Calculations with r2SCAN+D3(BJ), performed in VASP, provide the minimum direct gap, effective electron mass and mean nearest-neighbour distance of the 6 crystals that contain sulfur tabulated below. The column for mean atomic mass requires no calculation, since it is determined by the chemical formula.

```
crystal     structure  minimum direct gap (eV)  mean atomic mass (u)  electron mass (mₑ)  mean nearest-neighbour distance (Å)
Sb2S3            Pnma                     1.59                    68                 0.4                                2.506
Li2S           rutile                     3.18                    15                 0.5                                2.330
AlSiPS           P3m1                     2.32                    30                 0.5                                2.280
Zr2HfSnS8          Cm                     1.28                    61                 0.6                                2.542
MoSeS          P6_3mc                     1.63                    69                 0.6                                2.445
Hf4TiSnS12        P-1                     0.72                    70                 0.7                                2.502
```

The crystals Li2S and Hf4TiSnS12 mark the two ends of the range in minimum direct gap, with 3.18 eV and 0.72 eV, respectively. The mean nearest-neighbour distance and the minimum direct gap show a broad tendency to run in opposite directions. Crystals with a larger mean nearest-neighbour distance mostly have a smaller minimum direct gap. The trend does not hold for all pairs. The mean nearest-neighbour distance of Sb2S3 is larger than that of Hf4TiSnS12 (2.506 Å against 2.502 Å), but its minimum direct gap is larger (1.59 eV against 0.72 eV).